## Computed minimum direct gap and effective hole mass for a set of crystals that contain nitrogen

The table lists the calculated minimum direct gap and effective hole mass of 13 crystals that contain nitrogen. All values were obtained with PBE in CP2K. Before these calculations, all structures had been relaxed with PBEsol.

```
crystal	minimum direct gap (eV)	hole mass (mₑ)
Y6ScInN8 (P2/m)	0.465	0.437
GaBPN (P3m1)	0.530	0.396
YScGaN3 (Cm)	0.924	0.405
YScIn2N4 (Cm)	1.346	0.554
Sc3InN4 (C2/m)	1.435	0.432
Hf3Ge3N8 (R3)	1.451	1.420
Sc3GaInN5 (Cm)	1.454	0.498
Al5C3N (P6_3mc)	1.607	0.905
NbNO (P2_1/c)	1.755	1.224
ScAlGa2N4 (P3m1)	2.643	0.780
AlGaBN3 (P3m1)	3.310	0.568
Mg2SiGeN4 (Pc)	3.713	1.496
Al3BN4 (Pm)	4.329	0.833
```

Across the table, the effective hole mass mostly increases with the minimum direct gap. Compared with Hf3Ge3N8, AlGaBN3 has a larger minimum direct gap (3.310 eV against 1.451 eV) but an effective hole mass that is smaller (0.568 mₑ against 1.420 mₑ). This pair runs against the tendency. Hf3Ge3N8 and Sc3GaInN5 have nearly the same minimum direct gap (1.451 eV and 1.454 eV) but clearly different effective hole masses (1.420 mₑ and 0.498 mₑ). A mean minimum direct gap of 2.972 eV is found for the 4 crystals that contain aluminium, compared with 1.453 eV for the rest. The minimum direct gap is largest for Al3BN4, at 4.329 eV, and smallest for Y6ScInN8, at 0.465 eV.